Table of density of states near the Fermi level and defect formation energy for point defects in crystals that contain germanium

This data set lists the density of states near the Fermi level and defect formation energy of 8 point defects in crystals that contain germanium, all calculated with PBE in SIESTA.

| crystal | crystal structure | defect | DOS within 0.4 eV of the Fermi level (states/eV per atom) | defect formation energy (eV) |
|---|---|---|---|---|
| SiGeSn2 | P3m1 | Li interstitial, cell of 37 atoms | 0.27 | -0.17 |
| GeSn | zinc blende | Li interstitial, cell of 33 atoms | 0.12 | -0.14 |
| GeFe2O4 | spinel | Fe-on-Ge antisite, cell of 28 atoms | 0.50 | 0.00 |
| Si2GeC | P6_3mc | Ge-on-Si antisite (4-fold site), cell of 32 atoms | 0.19 | 0.64 |
| Ge2TeSe2S | – | Te-on-S antisite, sheet, cell of 36 atoms | 0.39 | 0.64 |
| Si2Ge5Sn | P3m1 | Sn vacancy, cell of 31 atoms | 0.24 | 1.29 |
| Ge2Sn | P-3m1 | Ge vacancy (next to 4 Ge), cell of 23 atoms | 0.31 | 1.84 |
| Pd6Si2Ge | P-6 | Si-on-Pd antisite (11-fold site), cell of 27 atoms | 0.26 | 1.97 |

Among the crystals listed, the highest defect formation energy belongs to the Si-on-Pd antisite in Pd6Si2Ge (1.97 eV) and the lowest defect formation energy to the Li interstitial in SiGeSn2 (-0.17 eV). In this table, the density of states near the Fermi level and the defect formation energy show no clear relation to each other.

Every defect is treated as neutral, and its energy is given for the exchange of atoms with the pure elements.